## Computed outward shift of the neighbours and maximum shift of a host atom across a set of point defects in crystals that contain nitrogen

This table reports the outward shift of the neighbours and maximum shift of a host atom of 11 point defects in crystals that contain nitrogen, calculated with PET-OMAD-S using UPET.

| crystal | crystal structure | defect | mean outward shift of neighbours (Å) | max. shift of a host atom (Å) |
|---|---|---|---|---|
| Al2GaN3 | Cmc2_1 | Al-on-Ga antisite, cell of 48 atoms | −0.05 | 0.1 |
| Ti4CN3 | Cmmm | C-on-N antisite (site 1 of 2), cell of 32 atoms | −0.02 | 0.0 |
| ZrHf4N5 | R-3m | N vacancy (site 3 of 3), cell of 29 atoms | 0.04 | 0.1 |
| TaMoN2 | Pmm2 | Ta-on-Mo antisite, cell of 32 atoms | 0.00 | 0.0 |
| Si2GeN4 | Imma | Si vacancy (4-fold site), cell of 27 atoms | 0.30 | 0.5 |
| TaNbN2 | Pmm2 | Nb-on-Ta antisite (site 1 of 2), cell of 24 atoms | 0.01 | 0.0 |
| TaNb3N4 | P-6m2 | N vacancy (next to 6 Nb), cell of 31 atoms | −0.02 | 0.0 |
| Ge3Sn3N8 | Imm2 | Ge-on-Sn antisite (4-fold site), cell of 28 atoms | −0.12 | 0.1 |
| Zr3CN | R3c | C vacancy, cell of 29 atoms | 0.06 | 0.1 |
| AlGa2In3N6 | Cm | Ga-on-In antisite (site 2 of 3), cell of 36 atoms | −0.15 | 0.2 |
| AlGaAsN | P3m1 | Al-on-Ga antisite, cell of 36 atoms | −0.07 | 0.1 |

Among these crystals, the Si vacancy in Si2GeN4 has the largest outward shift of the neighbours, 0.30 Å, and the Ga-on-In antisite in AlGa2In3N6 the smallest outward shift of the neighbours, −0.15 Å. No clear relation between the outward shift of the neighbours and the maximum shift of a host atom is apparent in this table. The 3 crystals that contain gallium have a mean outward shift of the neighbours of −0.09 Å, compared with 0.03 Å for the rest.